This page collects the calculated transverse speed of sound and Young's modulus of 15 crystals of three elements, obtained with PBE in VASP.

```
crystal                    transverse speed of sound (km/s)  Young's modulus (GPa)
Cs3KBr4 (Im-3m)                                       1.326                     17
Cu3I2Br (Imm2)                                        1.606                     38
LaPtBi (half-Heusler)                                 1.749                     86
LiPSe2 (C2/m)                                         1.826                     30
Hf2In2O7 (C2/m)                                       1.945                     71
LiAgS (half-Heusler)                                  2.059                     51
La2CdS4 (spinel)                                      2.088                     49
ZrGeTe (P4/nmm)                                       2.134                     77
MgZn3Se4 (Cm)                                         2.231                     59
Al2InAs3 (P3m1)                                       2.822                     86
TaZnO3 (cubic perovskite)                             2.904                    175
Al2SbAs (Pmn2_1)                                      2.935                     84
Al3NiRu (I4mm)                                        3.770                    216
ZnBe3O4 (I-42m)                                       5.160                    267
TiVC2 (P4/mmm)                                        6.139                    486
```

- Where the transverse speed of sound is higher, the Young's modulus is usually higher too.
- One exception is MgZn3Se4 compared with LaPtBi: a higher transverse speed of sound (2.231 km/s against 1.749 km/s), but a lower Young's modulus (59 GPa against 86 GPa).
- TiVC2 has the highest Young's modulus in the table, 486 GPa, and Cs3KBr4 the lowest Young's modulus, 17 GPa.